## Crystals of space group R-3m compared by bulk modulus and Debye temperature

Tabulated are calculated bulk modulus and Debye temperature (PET-OMat-S, UPET 0.3.1) for 14 crystals of space group R-3m.

| crystal | bulk modulus (GPa) | elastic Debye temperature (K) |
|---|---|---|
| Ac4MgHgGe2 | 42 | 133.2 |
| YHg | 54 | 177.9 |
| La2Ag17 | 75 | 181.1 |
| La2BiSb | 48 | 187.2 |
| SnPbSe2 | 46 | 196.8 |
| CaP2C | 29 | 209.0 |
| Li4GaBSb2 | 38 | 224.5 |
| Ta2Nb2WGe5 | 144 | 231.3 |
| Zn2TeSe | 67 | 254.4 |
| CoNiGe4 | 123 | 286.8 |
| NiIr3Si8 | 168 | 286.9 |
| CuPdO2 | 152 | 346.3 |
| TaNbC2 | 300 | 584.1 |
| VGeN2 | 119 | 627.1 |

Where the bulk modulus is higher, the Debye temperature is usually higher too. Compared with CaP2C, YHg has a higher bulk modulus, 54 GPa against 29 GPa, but a lower Debye temperature, 177.9 K against 209.0 K. Among these crystals, TaNbC2 shows the highest bulk modulus and CaP2C the lowest, with 300 GPa and 29 GPa.